Calculations with PBEsol in VASP give the band gap and minimum optical phonon frequency of the 9 crystals of space group R3m listed below.

| crystal | band gap (eV) | min. optical phonon at Γ (cm⁻¹) |
|---|---|---|
| Cd5TeS4 | 0.00 | 22 |
| TiNbC | 0.00 | 220 |
| ZrNbMoC2 | 0.00 | 130 |
| Al4P3N | 0.36 | 78 |
| InBSbP | 0.39 | 63 |
| YInS2 | 0.60 | 43 |
| TiCdAsP | 0.60 | 48 |
| ScGaHgO4 | 0.94 | 25 |
| AlB4N5 | 2.57 | 174 |

No clear connection between the minimum optical phonon frequency and the band gap appears among these crystals. As a rule, PBEsol gives band gaps below the measured ones.